A table of band gap and volume per atom for crystals of two elements

Using Quantum ESPRESSO with PBE+D3, we calculated the band gap and volume per atom of 11 crystals of two elements. The results are tabulated here. The formula alone determines the mean atomic mass listed in the table.

```
crystal	structure	band gap (eV)	volume per atom (Å³)	mean atomic mass (u)
NaH	rock salt	3.85	13.359	12.00
Li2Se	antifluorite	2.92	16.965	30.95
GeO2	I4_1/amd	2.21	10.704	34.88
GeO2	rutile	1.39	9.631	34.88
ZnO	rock salt	0.85	9.974	40.69
ZnO	P4_2/mnm	0.82	12.724	40.69
ZnAl	WC type	0.00	15.324	46.18
SnO2	rutile	0.71	12.497	50.24
SnSe2	rutile	0.00	28.116	92.22
Cu3Au	Cu3Au type	0.00	12.804	96.90
InTe	P6_3/mmc	0.20	36.406	121.21
```

In general, band gap falls as mean atomic mass rises in this set. Compared with ZnAl, InTe has a higher mean atomic mass (121.21 u versus 46.18 u) and yet a larger band gap (0.20 eV versus 0.00 eV).